The values in the table below are the volume per atom, formation energy and density of 9 crystals that contain arsenic, calculated with PBE using CP2K. The column with the mean atomic mass needs no calculation, as it is fixed by the formula.

| crystal | structure | volume per atom (Å³) | formation energy (eV/atom) | density (g/cm³) | mean atomic mass (u) |
|---|---|---|---|---|---|
| In3SbAs2 | I-4m2 | 32.15 | -0.19 | 5.30 | 102.7 |
| AlIn4As3P2 | R3m | 27.27 | -0.29 | 4.71 | 77.3 |
| Al6Sb3As2P | P31m | 26.36 | -0.31 | 3.72 | 59.0 |
| Ga5Sb2As2P | R3m | 25.86 | -0.25 | 4.96 | 77.3 |
| Al5GaSb2As4 | Cm | 25.77 | -0.37 | 4.02 | 62.3 |
| Al7As3P4 | R3m | 22.03 | -0.60 | 2.89 | 38.4 |
| TaNb3Bi2As2 | Cm | 20.64 | -0.10 | 10.33 | 128.4 |
| Ca3AsPO8 | R3m | 12.59 | -2.43 | 3.59 | 27.2 |
| B3AsN2 | Imm2 | 8.31 | -0.20 | 4.51 | 22.6 |

The density and the formation energy broadly go together here, so that a higher density usually comes with a higher formation energy. AlIn4As3P2 and B3AsN2 go against the trend. With a density of 4.71 g/cm³, AlIn4As3P2 lies above B3AsN2 at 4.51 g/cm³, while its formation energy is lower, at -0.29 eV/atom against -0.20 eV/atom. Of all the crystals in the table, TaNb3Bi2As2 has the highest formation energy, at -0.10 eV/atom, while Ca3AsPO8 has the lowest, at -2.43 eV/atom.